**A table of volume per atom and density for crystals of space group I4_1/amd**

The values of volume per atom and density shown here for 9 crystals of space group I4_1/amd come from PBE calculations carried out in the unnamed code. Do not count the mean atomic mass among the results. You can work it out from the formula.

```
crystal  volume per atom (Å³)  mean atomic mass (u)  density (g/cm³)
Ir2B                    12.37                 131.8             17.7
W                       17.61                 183.8             17.3
Ru                      15.50                 101.1             10.8
Mo                      16.89                  96.0              9.4
Cu                      13.18                  63.5              8.0
Te                      31.07                 127.6              6.8
Zn                      17.34                  65.4              6.3
Sc                      24.76                  45.0              3.0
Be2Si                   11.23                  15.4              2.3
```

In this set, Ir2B has the highest density: 17.7 g/cm³. Be2Si lies at the other end, with 2.3 g/cm³. Now compare mean atomic mass and density. Crystals with a higher mean atomic mass mostly have a higher density as well. This is a tendency, not a strict rule. Here is a case that breaks the rule. Te has a mean atomic mass of 127.6 u, Mo one of 96.0 u. So the mean atomic mass is higher for Te. Its density is 6.8 g/cm³, though, and that is lower than 9.4 g/cm³ for Mo. Compare Te and Mo. The atoms of Te are heavier, yet Te is less dense. The volume per atom settles it: 31.07 Å³ for Te, 16.89 Å³ for Mo.